### Effective hole mass and density for crystals that contain sulfur

The data cover 17 crystals that contain sulfur. Their effective hole mass and density were computed in the unnamed plane-wave code at the PBEsol level.

```
crystal	structure	hole mass (mₑ)	density (g/cm³)
CaHgSO	P6_3mc	0.38	6.178
Pb4Se3S	P-6m2	0.24	6.692
Cd2Pb2TeS3	R3m	0.33	5.641
Ca4Zr3HfS12	Pm	0.67	3.963
LaLuNb2S8	I-4	0.82	4.630
NaY2CuS4	Cmcm	0.64	3.900
In2TeS	P2_1/m	0.28	5.843
MgCdHg3S5	Imm2	0.15	6.061
Zn8Se3S5	P3m1	0.39	4.690
Zr2CdPbS6	Pmm2	0.77	4.504
ZrS2	Pca2_1	0.36	4.423
MgCd5SeS5	P31m	0.38	4.592
ZnCd4TeS4	I-4m2	0.52	5.085
Cu4SO	P-43m	0.34	5.387
Al2CuAuS4	I-4	0.70	4.790
GeSn3S8	C2	0.61	3.548
Cd8Te6SeS	Cm	0.14	5.746
```

- The effective hole mass mostly falls as the density rises. Crystals with a higher density usually show a smaller effective hole mass.
- Against the trend, the effective hole mass of LaLuNb2S8 is larger than that of GeSn3S8, at 0.82 mₑ against 0.61 mₑ. This holds although the density of LaLuNb2S8 is higher, at 4.630 g/cm³ against 3.548 g/cm³.
- Zr2CdPbS6 and ZrS2 agree closely in density, with 4.504 g/cm³ and 4.423 g/cm³. They differ clearly in effective hole mass, with 0.77 mₑ and 0.36 mₑ.

These calculations do not tell whether each crystal can be made. A few of them have only been described on paper.